Crystals that contain oxygen: minimum direct gap, volume per atom and effective electron mass

This table covers 11 crystals that contain oxygen. It shows the minimum direct gap, volume per atom and effective electron mass of each. The values were computed with PBEsol, using VASP 6.6.1.

| crystal | minimum direct gap (eV) | volume per atom (Å³) | electron mass (mₑ) |
|---|---|---|---|
| Zr2SiGeO8 (C2) | 4.808 | 24.288 | 0.765 |
| Sr3As2O8 (R-3m) | 3.997 | 13.885 | 0.402 |
| BaHf2PbO6 (Amm2) | 3.881 | 14.197 | 0.945 |
| Ba2ZrHfO6 (Fm-3m) | 3.281 | 14.442 | 0.466 |
| Sc2InBiO6 (Cm) | 2.793 | 12.588 | 1.456 |
| KLaHfPbO6 (F-43m) | 2.701 | 14.226 | 0.431 |
| YInSeO (R3m) | 1.959 | 22.589 | 0.548 |
| ZrHfPb3O7 (I4mm) | 1.839 | 14.973 | 0.442 |
| Sc2SnPbO6 (R32) | 1.275 | 12.924 | 1.627 |
| HfGeO4 (P-4m2) | 1.151 | 10.381 | 0.250 |
| Zn4S3O (Cm) | 0.687 | 17.213 | 0.155 |

The volume per atom ranges from 10.381 Å³ to 24.288 Å³. The low end is HfGeO4. The high end is Zr2SiGeO8. No clear link between the minimum direct gap and the volume per atom appears in this table. Calculations of this kind do not show whether all of these crystals can be made. Some exist only on paper.